### Crystals that contain iodine and their calculated formation energy, band gap and mean nearest-neighbour distance

This table gathers calculated values of the formation energy, band gap and mean nearest-neighbour distance for 13 crystals that contain iodine. All of them come from revPBE+D3(BJ) calculations run in SIESTA.

```
crystal              formation energy (eV/atom)  band gap (eV)  mean nearest-neighbour distance (Å)
Cs2IBrO6 (Cm)                           −0.9786           2.70                                2.076
RbIO3 (R3m)                             −0.9237           2.04                                2.141
Ag2HgI4 (I-4)                           −0.5108           1.45                                2.855
Cs2SnPbIBr5 (Pmmm)                      −1.6875           0.84                                3.156
CsGeI3 (P4/mbm)                         −1.3533           0.44                                3.183
Cs2GePbI6 (P4/m)                        −1.4178           0.92                                3.209
Cs2SnPbI4Br2 (Pmmm)                     −1.5855           0.62                                3.280
CsPbI2Br (Pmmm)                         −1.6112           2.22                                3.285
CsPbI2Br (P4/mmm)                       −1.6064           1.34                                3.296
Cs2SnPbI5Br (Pmmm)                      −1.5568           0.74                                3.298
CsPbI3 (P4/mbm)                         −1.5001           1.51                                3.340
Cs2SnPbI6 (P4/mmm)                      −1.5392           0.61                                3.346
Rb2ICl (P4/mmm)                         −2.1461           3.70                                3.575
```

Among all entries, Rb2ICl shows the largest band gap and CsGeI3 the smallest band gap, with values of 3.70 eV and 0.44 eV respectively. In this table, mean nearest-neighbour distance and band gap show no clear relation to each other. Averaged over the 10 crystals that contain caesium, the band gap is 1.19 eV. For the rest of the table the mean is 2.40 eV.